Using WC in FLEUR MaX-R8.1, band gaps were calculated for 8 crystals that contain gallium, and the table gives the results. The crystal structures were relaxed beforehand with another method, PBEsol. The mean atomic mass is not a result of the calculations but follows directly from the formula.

| crystal | structure | mean atomic mass (u) | band gap (eV) |
|---|---|---|---|
| AlGaBi2 | P3m1 | 128.67 | 0.0 |
| YGa2 | P6/mmm | 76.12 | 0.0 |
| Sc4GaN5 | R-3m | 31.96 | 0.3 |
| YAl2GaN4 | P-42m | 33.58 | 1.8 |
| Ca2GaSn | Amm2 | 67.15 | 0.0 |
| AlGaBAs3 | P3m1 | 55.38 | 0.2 |
| Al5GaN6 | P3m1 | 24.06 | 3.4 |
| Hf2GaRh | Pmmm | 132.40 | 0.0 |

On average, the band gap is 1.8 eV for the 3 crystals that contain nitrogen and 0.0 eV for the others. Crystals with a higher mean atomic mass mostly have a smaller band gap, though not without exceptions. Against the trend, the band gap of YAl2GaN4 (1.8 eV) is larger than that of Sc4GaN5 (0.3 eV), even though the mean atomic mass of YAl2GaN4 is higher, 33.58 u against 31.96 u.